Point defects in crystals that contain magnesium and their computed maximum atomic spin moment and maximum gap near the Fermi level

The values of maximum atomic spin moment and maximum gap near the Fermi level below were calculated, not measured. They cover 8 point defects in crystals that contain magnesium and were obtained with WC in SIESTA 5.4.2. The geometries used here were relaxed with PBEsol first.

| crystal | crystal structure | defect | max. spin moment of an atom (μB) | max. gap near the Fermi level (eV) |
|---|---|---|---|---|
| MgCd2AsP | P3m1 | Cd vacancy (next to 3 As, 3 Cd and 1 P), cell of 29 atoms | 0.002 | 0.321 |
| MgZn2Te3 | Imm2 | Bi-doped, cell of 30 atoms | 0.555 | 0.889 |
| Mg3CdO4 | P4/mmm | Fe-doped, −2% biaxial strain in the (001) plane, cell of 32 atoms | 3.527 | 0.959 |
| Mg2ZnCdTe4 | P3m1 | Zn vacancy, cell of 31 atoms | 0.000 | 1.485 |
| Mg2AlIn3O8 | R-3m | In vacancy, cell of 27 atoms | 0.432 | 2.007 |
| MgTe | wurtzite | Sb-doped, cell of 36 atoms | 0.472 | 2.143 |
| MgGeO3 | R-3 | Mg vacancy, cell of 39 atoms | 0.301 | 3.588 |
| Mg3H2Cl4 | I4/mmm | Mg vacancy (4-fold site), cell of 35 atoms | 0.146 | 3.699 |

For the maximum gap near the Fermi level, the Cd vacancy in MgCd2AsP marks the low end of the table and the Mg vacancy in Mg3H2Cl4 the high end. Knowing the maximum atomic spin moment of a crystal here says little about its maximum gap near the Fermi level. For the 3 crystals that contain cadmium, the mean maximum gap near the Fermi level is 0.922 eV. For the rest it is 2.465 eV.